# Computed effective electron mass, density and band gap across crystals of four elements

Calculated with PBEsol in the unnamed plane-wave code, the effective electron mass, density and band gap of 6 crystals of four elements are collected in the table below. No calculation is behind the mean atomic mass. It is fixed by the formula.

```
crystal            electron mass (mₑ)  density (g/cm³)  mean atomic mass (u)  band gap (eV)
Si2GeSnO8 (P3m1)                0.563            2.549                    31            2.6
AlGa3SbAs3 (Pmm2)               0.039            5.022                    73            0.3
LiWAsO6 (Imma)                  1.079            5.030                    40            2.4
ScGa2InO6 (R3)                  0.297            6.030                    40            2.8
Ba3TaNbO8 (R3m)                 0.427            6.106                    63            4.5
BaSrHf2O6 (R3m)                 0.470            7.973                    68            3.7
```

As a general tendency, a larger band gap goes with a higher density in this table. One exception: Si2GeSnO8 has the larger band gap (2.6 eV against 0.3 eV for AlGa3SbAs3), yet its density (2.549 g/cm³) is lower than that of AlGa3SbAs3 (5.022 g/cm³). The largest band gap in the table belongs to Ba3TaNbO8 (4.5 eV), the smallest to AlGa3SbAs3 (0.3 eV). As a rule, PBEsol gives band gaps below the measured ones.